Below are 11 crystals that contain selenium. Their volume per atom, density and formation energy were computed at the PBE+D3(BJ) level with VASP 6.6.1. The calculations do not produce the mean atomic mass. That value is fixed by the composition of each crystal.

| crystal | structure | mean atomic mass (u) | volume per atom (Å³) | density (g/cm³) | formation energy (eV/atom) |
|---|---|---|---|---|---|
| TaSe2 | P6_3mc | 113.0 | 21.067 | 8.9 | -0.8059 |
| Ga2Tl2Se3S | P3m1 | 102.1 | 26.744 | 6.3 | -0.3255 |
| VBiSe4 | P3m1 | 96.0 | 23.270 | 6.8 | -0.2808 |
| CdSe | NiAs type | 95.7 | 22.988 | 6.9 | -0.4578 |
| GaHgSeS | P3m1 | 95.3 | 26.541 | 6.0 | -0.1887 |
| ZrHfSe6 | Pm | 92.9 | 22.940 | 6.7 | -1.0604 |
| ReMo3Se8 | Imm2 | 92.2 | 19.601 | 7.8 | -0.5402 |
| NbWMo2Se8 | Imm2 | 91.7 | 20.041 | 7.6 | -0.6857 |
| Mo4Te3Se2S3 | P3m1 | 85.1 | 20.264 | 7.0 | -0.5989 |
| GaInSeS | P3m1 | 73.9 | 25.358 | 4.8 | -0.5477 |
| Ga8SeS7 | P3m1 | 53.8 | 21.840 | 4.1 | -0.6974 |

There is a general trend between the volume per atom and the density. It is not strict, but a larger volume per atom mostly means a lower density. An exception to the trend: Ga2Tl2Se3S has a larger volume per atom than Ga8SeS7 (26.744 Å³ against 21.840 Å³), but a higher density (6.3 g/cm³ against 4.1 g/cm³). Here Ga2Tl2Se3S has more volume per atom than Ga8SeS7. One might therefore expect Ga2Tl2Se3S to be less dense. But its atoms weigh 102.1 u on average, against 53.8 u for Ga8SeS7. The extra mass more than offsets the extra volume. We find the same kind of exception for TaSe2 and NbWMo2Se8. Here TaSe2 has the larger volume per atom, 21.067 Å³ compared with 20.041 Å³. Its density should then follow the tendency. Instead, the density of TaSe2 is higher, at 8.9 g/cm³ compared with 7.6 g/cm³ for NbWMo2Se8. Compare TaSe2 with NbWMo2Se8. The atoms of TaSe2 take up more room, yet TaSe2 is the denser crystal. Its mean atomic mass is 113.0 u, while that of NbWMo2Se8 is 91.7 u. Since density is mass over volume per atom, the heavier atoms explain the result. The volume per atom ranges from 19.601 Å³ for ReMo3Se8 to 26.744 Å³ for Ga2Tl2Se3S. So Ga2Tl2Se3S has the largest value, and ReMo3Se8 has the smallest.